# Calculated volume per atom, minimum direct gap and Young's modulus of crystals that contain indium

The table lists the volume per atom, minimum direct gap and Young's modulus of 13 crystals that contain indium. All values were calculated with PBE+D4 in CP2K.

```
crystal        structure  volume per atom (Å³)  minimum direct gap (eV)  Young's modulus (GPa)
GaInN2              P3m1                  13.7                    0.261                    179
Al2InAs3            P3m1                  24.7                    0.820                     89
InP          zinc blende                  25.8                    0.553                     80
InP             wurtzite                  25.8                    0.607                     80
BaInIO2             Cmcm                  26.1                    2.217                     41
NaCaIn3P4          P-43m                  26.4                    0.591                     48
In3AsP2             Imm2                  26.7                    0.181                     75
In3AsP2            I-4m2                  26.7                    0.187                     75
GaInSe2            P-6m2                  26.8                    0.316                     40
Al3InSb2As2         Amm2                  27.3                    0.360                     79
In2SeS             P-6m2                  27.7                    0.370                     43
NaSrIn3P4          P-43m                  27.7                    0.336                     32
AlInSbAs            Pmm2                  28.7                    0.184                     70
```

GaInN2 has the highest Young's modulus in the table, at 179 GPa. NaSrIn3P4 has the lowest, at 32 GPa. The volume per atom tends to fall as the Young's modulus rises. It is mostly smaller where the Young's modulus is higher. Check Al3InSb2As2 and BaInIO2 for yourself. Al3InSb2As2 has the higher Young's modulus (79 GPa, against 41 GPa for BaInIO2), yet its volume per atom (27.3 Å³) is larger than that of BaInIO2 (26.1 Å³). The tendency fails for AlInSbAs and GaInSe2 too. With 70 GPa against 40 GPa, AlInSbAs has the higher Young's modulus. Its volume per atom, 28.7 Å³, is larger than the 26.8 Å³ found for GaInSe2.